The table lists 14 crystals of space group Cmm2 together with their transverse speed of sound, Young's modulus and bulk modulus, as calculated with PBEsol in VASP 6.6.1.

| crystal | transverse speed of sound (km/s) | Young's modulus (GPa) | bulk modulus (GPa) |
|---|---|---|---|
| TaNbW2O8 | 3.6 | 315.39 | 275.03 |
| Si5Sn2C | 3.3 | 112.11 | 87.20 |
| Si5GeSn2 | 3.4 | 111.72 | 72.94 |
| Al2Ga2SbAs3 | 2.9 | 94.61 | 65.48 |
| Si5Sn2Pb | 2.7 | 86.02 | 63.65 |
| Ba2TeS5 | 2.5 | 69.47 | 40.88 |
| MgZn3Se2S2 | 2.5 | 69.36 | 66.24 |
| AlIn3Sb2P2 | 2.3 | 68.32 | 55.40 |
| NbCu3Te2S2 | 2.2 | 65.38 | 42.20 |
| ZnIn2Se2S2 | 2.1 | 55.03 | 41.15 |
| Mg2ZnCdSe2S2 | 2.2 | 51.06 | 57.78 |
| ZnCd3Te2S2 | 1.8 | 47.64 | 52.70 |
| MgCd3Se2S2 | 1.9 | 44.16 | 55.61 |
| Li3NbTe2S2 | 1.3 | 13.58 | 10.50 |

The bulk modulus ranges from 10.50 GPa for Li3NbTe2S2 up to 275.03 GPa for TaNbW2O8. As a rough rule here, the higher the transverse speed of sound, the higher the bulk modulus. Ba2TeS5 and MgCd3Se2S2 go against this. The transverse speed of sound of Ba2TeS5 is higher (2.5 km/s versus 1.9 km/s), but its bulk modulus, 40.88 GPa, is lower than the 55.61 GPa of MgCd3Se2S2. Averaged over the 8 crystals that contain sulfur, the bulk modulus is 45.88 GPa. The other crystals average 103.28 GPa.